Listed below are 17 crystals that contain arsenic. For each, the longitudinal speed of sound, transverse speed of sound, mean nearest-neighbour distance and minimum optical phonon frequency were obtained by calculation with GFN1-xTB in tblite.

| crystal | structure | longitudinal speed of sound (km/s) | transverse speed of sound (km/s) | mean nearest-neighbour distance (Å) | min. optical phonon at Γ (cm⁻¹) |
|---|---|---|---|---|---|
| B5As2N3 | Imm2 | 10.3 | 6.391 | 1.6554 | 185.6 |
| B2AsN | P-4m2 | 9.6 | 5.919 | 1.7891 | 310.7 |
| B2AsP | P-4m2 | 8.9 | 5.575 | 2.0038 | 218.7 |
| Al8AsP7 | Cm | 6.9 | 3.864 | 2.3976 | 79.8 |
| Al4AsP3 | Amm2 | 6.6 | 3.658 | 2.3924 | 68.9 |
| Al7InAs3P5 | Cm | 5.8 | 3.114 | 2.3944 | 44.0 |
| Al8As5P3 | Pm | 5.8 | 3.090 | 2.3909 | 41.9 |
| Al4As3P | I-42m | 5.6 | 2.961 | 2.3863 | 67.5 |
| Al5B2As5P2 | R3m | 5.6 | 2.537 | 2.2532 | 14.4 |
| Al2Ga5As6P | R3m | 4.5 | 2.528 | 2.4552 | 29.0 |
| Al3Ga3As5N | Pmm2 | 4.8 | 2.501 | 2.3518 | 39.1 |
| AlGa5As6 | Cm | 4.4 | 2.457 | 2.4723 | 45.3 |
| Ga2InBAs4 | P3m1 | 4.5 | 2.205 | 2.3285 | 25.5 |
| GaIn4As2P3 | R3m | 4.3 | 2.082 | 2.5388 | 23.6 |
| In3AsP2 | Imm2 | 4.3 | 2.076 | 2.5880 | 39.7 |
| Ga2InAs3 | I-4m2 | 4.1 | 2.074 | 2.4904 | 34.9 |
| In6SbAs2P3 | P31m | 4.0 | 1.843 | 2.6058 | 22.6 |

A higher transverse speed of sound goes, as a rule, with a higher longitudinal speed of sound. An exception is Al2Ga5As6P compared with Al3Ga3As5N. Although Al2Ga5As6P has the higher transverse speed of sound, 2.528 km/s against 2.501 km/s, its longitudinal speed of sound of 4.5 km/s is lower than the 4.8 km/s of Al3Ga3As5N. The 3 crystals that contain nitrogen have a mean transverse speed of sound of 4.937 km/s. For the remaining crystals the mean is 2.862 km/s. Not all of these crystals are necessarily accessible in practice. Calculations of this kind do not settle the question, and some of the crystals exist only on paper.